Crystals of four elements, net spin moments per atom

The net spin moments per atom in this table come from r2SCAN calculations in VASP 6.6.1 and cover 9 crystals of four elements. All structures come from an earlier relaxation with PBE+U. The mean atomic mass is not a calculated result. It follows from the formula.

```
crystal      structure  mean atomic mass (u)  net moment per atom (μB)
BaCr2As2O8          P1                 39.94                     0.615
NaCrPdF6        P4_2nm                 32.82                     0.000
CaCrAgF6         P-31c                 34.88                     0.333
BaMn2Bi2O8         R-3                 61.01                     0.000
Sr2CoAu2O6      I4/mmm                 65.83                     0.000
Fe2Ni2Bi2O9     P2_1/c                 52.74                     0.000
Mn4AgAu3O12       Im-3                 55.53                     0.704
SrCrAlO4            C2                 32.94                     0.429
YZnCr3O8          P3m1                 33.71                     0.538
```

Between mean atomic mass and net spin moment per atom there is no clear pattern in this table. I would not tell NaCrPdF6 and SrCrAlO4 apart by mean atomic mass (32.82 u and 32.94 u), but their net spin moment per atom values, 0.000 μB and 0.429 μB, differ clearly.